# Crystals of space group P-3m1 that contain sulfur: elastic constant C33 and c-axis thermal expansion coefficient at 300 K from calculations

For 12 crystals of space group P-3m1 that contain sulfur we calculated the elastic constant C33 and c-axis thermal expansion coefficient at 300 K with PET-OMAD-S in UPET, and the table collects the results.

| crystal | C33 (GPa) | c-axis thermal expansion coefficient at 300 K (×10⁻⁶/K) |
|---|---|---|
| Mg2SnS3 | 126 | 17.6 |
| MgPb2S3 | 115 | -28.0 |
| SnPb2SeS2 | 70 | 43.1 |
| Sn3Te2S | 60 | 70.2 |
| Bi2SO2 | 150 | 12.4 |
| SnPb2S3 | 69 | 24.3 |
| Pb3Te2S | 55 | 126.7 |
| MgPb2SeS2 | 101 | 19.5 |
| CdPb2SeS2 | 87 | 75.8 |
| La2SO2 | 150 | 11.4 |
| Cd2SnS3 | 95 | 45.0 |
| CdPb2S3 | 86 | 62.2 |

If you scan the c-axis thermal expansion coefficient at 300 K column, the top value belongs to Pb3Te2S with 126.7 ×10⁻⁶/K and the bottom value to MgPb2S3 with -28.0 ×10⁻⁶/K. The c-axis thermal expansion coefficient at 300 K and the elastic constant C33 mostly pull in opposite directions here. Where the c-axis thermal expansion coefficient at 300 K is larger, the elastic constant C33 is usually lower.

One pair that breaks the pattern is CdPb2SeS2 and SnPb2S3. The c-axis thermal expansion coefficient at 300 K of CdPb2SeS2 is 75.8 ×10⁻⁶/K and that of SnPb2S3 is 24.3 ×10⁻⁶/K, yet the elastic constant C33 of CdPb2SeS2, 87 GPa, is higher than the 69 GPa of SnPb2S3. Bi2SO2 and MgPb2S3 break the pattern too. Bi2SO2 has the larger c-axis thermal expansion coefficient at 300 K of the two (12.4 ×10⁻⁶/K against -28.0 ×10⁻⁶/K), but its elastic constant C33 of 150 GPa is higher than the 115 GPa of MgPb2S3.